Calculated electron affinity, band gap and ionisation energy of 16 films with (11-20) faces (r2SCAN, the unnamed code). The crystal structures had been relaxed with PBEsol before these calculations.

| crystal | crystal structure | film | electron affinity (eV) | band gap (eV) | ionisation energy (eV) |
|---|---|---|---|---|---|
| ZnS(11-20) | P6_3mc | 3.8 Å | 2.896 | 3.522 | 6.417 |
| MgZn2CdS4(11-20) | P3m1 | 5.9 Å | 3.292 | 3.043 | 6.335 |
| AlBiO3(11-20) | R3c | 8.0 Å | 3.349 | 2.522 | 5.871 |
| Zn4Se3S(11-20) | R3m | 5.9 Å | 3.536 | 2.449 | 5.985 |
| AlAgS2(11-20) | P3m1 | 15.7 Å | 4.008 | 1.996 | 6.003 |
| GaIn2As3(11-20) | P3m1 | 4.2 Å | 3.523 | 1.849 | 5.372 |
| ZnHg4Te4Se(11-20) | R3m | 4.5 Å | 3.621 | 1.673 | 5.295 |
| Ga5AsP4(11-20) | R3m | 7.8 Å | 4.113 | 1.396 | 5.509 |
| Al4SbP3(11-20) | R3m | 8.0 Å | 4.297 | 1.101 | 5.398 |
| SrZn2Sb2(11-20) | P-3m1 | 9.0 Å | 2.922 | 1.001 | 3.924 |
| TaSi3C4(11-20) | P3m1 | 6.3 Å | 3.969 | 0.687 | 4.657 |
| AlInAs2(11-20) | R3m | 6.2 Å | 4.750 | 0.622 | 5.372 |
| In4As2PN(11-20) | R3m | 10.2 Å | 4.586 | 0.595 | 5.181 |
| Hf2VSi3C6(11-20) | – | 10 Å, V at the surface | 4.183 | 0.563 | 4.746 |
| TaSiC2(11-20) | R3m | 6.4 Å | 4.041 | 0.310 | 4.352 |
| SiGe2C(11-20) | P3m1 | 8.7 Å | 4.486 | 0.150 | 4.635 |

The band gap is largest for ZnS(11-20) (3.522 eV) and smallest for SiGe2C(11-20) (0.150 eV). Crystals with a larger band gap mostly have a higher ionisation energy. SrZn2Sb2(11-20) is an exception: its band gap is larger than that of Hf2VSi3C6(11-20) (1.001 eV against 0.563 eV), yet its ionisation energy is lower (3.924 eV against 4.746 eV).